Table of ionisation energy, electron affinity and minimum direct gap for films that contain arsenic

The table below lists the ionisation energy, electron affinity and minimum direct gap of 12 films that contain arsenic, all calculated with PBE+D3(BJ) in CP2K. The structures entering these calculations come from an earlier relaxation with PBE.

```
crystal,crystal structure,film,ionisation energy (eV),electron affinity (eV),minimum direct gap (eV)
Mg2As2O7(110),C2/m,5.2 Å,7.68,4.71,3.0
GaInAs2(11-20),P3m1,4.2 Å,5.29,3.50,1.8
BAs(110),zinc blende,10.2 Å,5.14,4.64,1.6
GaIn2SbAs2(11-20),P3m1,4.4 Å,5.00,3.71,1.6
GaInAsN(11-20),R3m,3.7 Å,5.19,3.95,1.5
Al3SbAsP(010),Imm2,4.1 Å,5.15,3.75,1.4
Al2AsP(11-20),R3m,9.9 Å,5.60,4.69,1.3
Al2Ga2InAs5(010),Cm,6.2 Å,5.13,4.72,0.8
GaAs(110),zinc blende,14.2 Å,4.86,4.14,0.7
Ga5Sb3As2(110),–,"11 Å, As at the surface",4.63,4.27,0.5
Tl2AsP(110),–,"9 Å, P at the surface",4.92,4.57,0.4
TlAs(110),–,"9 Å, As at the surface",4.66,4.39,0.3
```

If you plot the minimum direct gap against the ionisation energy, most points follow a rising trend, so a higher ionisation energy usually means a larger minimum direct gap. Contrary to this tendency, Al2AsP(11-20) has a higher ionisation energy than BAs(110) (5.60 eV against 5.14 eV), while its minimum direct gap is smaller (1.3 eV against 1.6 eV). A further exception is Al3SbAsP(010). Its ionisation energy of 5.15 eV is higher than that of GaIn2SbAs2(11-20), which has 5.00 eV, but its minimum direct gap is smaller, at 1.4 eV compared with 1.6 eV. Although the ionisation energy of GaIn2SbAs2(11-20) (5.00 eV) is close to that of Tl2AsP(110) (4.92 eV), the minimum direct gap is 1.6 eV for GaIn2SbAs2(11-20) and 0.4 eV for Tl2AsP(110). Of all the crystals here, Mg2As2O7(110) has the largest minimum direct gap (3.0 eV), while TlAs(110) has the smallest (0.3 eV).